Maximum atomic spin moment and Fermi velocity for a set of crystals that contain iodine

Listed below are 8 crystals that contain iodine with their maximum atomic spin moment and Fermi velocity. These are calculated values, obtained with rev-vdW-DF2 in VASP. The mean atomic mass is simply derived from the formula and is not a calculated result.

<table>
<tr><th>crystal</th><th>structure</th><th>max. spin moment of an atom (μB)</th><th>mean Fermi velocity (×10⁵ m/s)</th><th>mean atomic mass (u)</th></tr>
<tr><td>FeI2</td><td>P-3m1</td><td>3.36</td><td>1.00</td><td>103</td></tr>
<tr><td>FeI2</td><td>CdI2 type</td><td>3.36</td><td>1.00</td><td>103</td></tr>
<tr><td>CrCuIN</td><td>R3m</td><td>3.00</td><td>2.46</td><td>64</td></tr>
<tr><td>Fe2AsI</td><td>P4mm</td><td>2.24</td><td>2.92</td><td>78</td></tr>
<tr><td>CrPI</td><td>R3m</td><td>2.24</td><td>2.40</td><td>70</td></tr>
<tr><td>CoNiSbI</td><td>P3m1</td><td>1.69</td><td>2.29</td><td>92</td></tr>
<tr><td>InFePI</td><td>P4mm</td><td>1.51</td><td>3.46</td><td>82</td></tr>
<tr><td>CoI2</td><td>R-3m</td><td>0.92</td><td>2.79</td><td>104</td></tr>
</table>

The maximum atomic spin moment and the Fermi velocity tend to move in opposite directions: crystals with a larger maximum atomic spin moment mostly show a lower Fermi velocity. An exception can be seen in CrCuIN, whose maximum atomic spin moment (3.00 μB) is larger than that of CoNiSbI (1.69 μB), while its Fermi velocity (2.46 ×10⁵ m/s) is higher than that of CoNiSbI (2.29 ×10⁵ m/s).